Elastic constant C13 and elastic constant C11 across crystals of space group I4/mmm

For 16 crystals of space group I4/mmm, the table gives the elastic constant C13 and elastic constant C11 as calculated with MACE-MPA-0 in MACE 0.3.16.

\begin{tabular}{lrr}
\hline
crystal & C13 (GPa) & C11 (GPa) \\
\hline
Hf2VN3 & 177 & 437.8 \\
Zr3RuN4 & 149 & 376.1 \\
Nb2CrN3 & 152 & 353.0 \\
Y2NiO4 & 128 & 314.6 \\
Co4IrSi10 & 163 & 279.6 \\
Fe2Pd3Pt2 & 165 & 264.2 \\
Fe12PdPt3 & 150 & 254.7 \\
Y2CoO4 & 113 & 247.9 \\
Sr2WO4 & 77 & 229.7 \\
YGaIn2N4 & 126 & 226.3 \\
Al2CoNi2 & 136 & 218.3 \\
Ca3Ru2O7 & 128 & 205.4 \\
FeCo2Pd2 & 147 & 205.2 \\
AgPt2BiO4 & 103 & 170.0 \\
HfV2Co2 & 125 & 164.1 \\
Pb3Te2S & 14 & 63.0 \\
\hline
\end{tabular}

The highest elastic constant C13 belongs to Hf2VN3 at 177 GPa, the lowest elastic constant C13 to Pb3Te2S at 14 GPa. Where the elastic constant C11 is higher, the elastic constant C13 is usually higher too. Not all crystals follow this. Y2CoO4 has a higher elastic constant C11 than FeCo2Pd2 (247.9 GPa against 205.2 GPa) but a lower elastic constant C13 (113 GPa against 147 GPa).